Net spin moments per atom outside the frozen 4f shells in a set of crystals that contain erbium

Below are net spin moments per atom outside the frozen 4f shells for 8 crystals that contain erbium. They come from calculations with r2SCAN, carried out in VASP. Structural relaxation was done beforehand with PBE+U. The mean atomic mass is fixed by the formula and is not an output of the calculations. Some of these crystals exist only on paper, and calculations of this kind cannot show whether all of them can be made.

| crystal | net moment per atom, without frozen 4f (μB) | mean atomic mass (u) |
|---|---|---|
| BaErVO4 (P2_12_12_1) | 0.286 | 59.93 |
| Ba2ErVO6 (Fm-3m) | 0.000 | 58.89 |
| Er2Mn2O7 (Fd-3m) | 0.545 | 50.58 |
| Sr2Er2Cr4O11 (Cmmm) | 0.000 | 47.04 |
| Rb3ErV2O8 (P-3m1) | 0.000 | 46.68 |
| SrErMn4O7 (Cmc2_1) | 0.047 | 45.12 |
| Er3YV4O16 (C222) | 0.000 | 43.77 |
| ErMn4Cu3O12 (Im-3) | 0.800 | 38.48 |

For the 3 entries that contain manganese, the mean net spin moment per atom outside the frozen 4f shells is 0.464 μB. The remaining entries give 0.057 μB. Mean atomic mass and net spin moment per atom outside the frozen 4f shells do not appear to be connected in any clear way here.